This memo covers 9 crystals of space group P3m1. For each one the table gives bulk modulus and lattice parameter a, as calculated with PBE+D3(BJ) in SIESTA 5.4.2.

| crystal | bulk modulus (GPa) | a (Å) |
|---|---|---|
| MgSiN2 | 155 | 3.094 |
| MgGeN2 | 123 | 3.240 |
| MgSnN2 | 112 | 3.455 |
| CdZnS2 | 69 | 3.971 |
| ZnHgS2 | 64 | 3.980 |
| Al2SbAs | 62 | 4.187 |
| ZnCdHgSe3 | 53 | 4.261 |
| ZnCdTe2 | 47 | 4.468 |
| Cd2TeSe | 47 | 4.449 |

Sorting by bulk modulus mostly sorts by lattice parameter a in reverse: crystals with a higher bulk modulus generally show a smaller lattice parameter a. For MgSiN2 3.094 Å, MgGeN2 3.240 Å, MgSnN2 3.455 Å, with one element stepping down the periodic table, the lattice parameter a goes up at every step. Of all the crystals listed, ZnCdTe2 has the largest lattice parameter a (4.468 Å) and MgSiN2 the smallest (3.094 Å). If we split the table, the 3 crystals that contain magnesium come to 3.263 Å on average for lattice parameter a, and the remaining ones to 4.219 Å.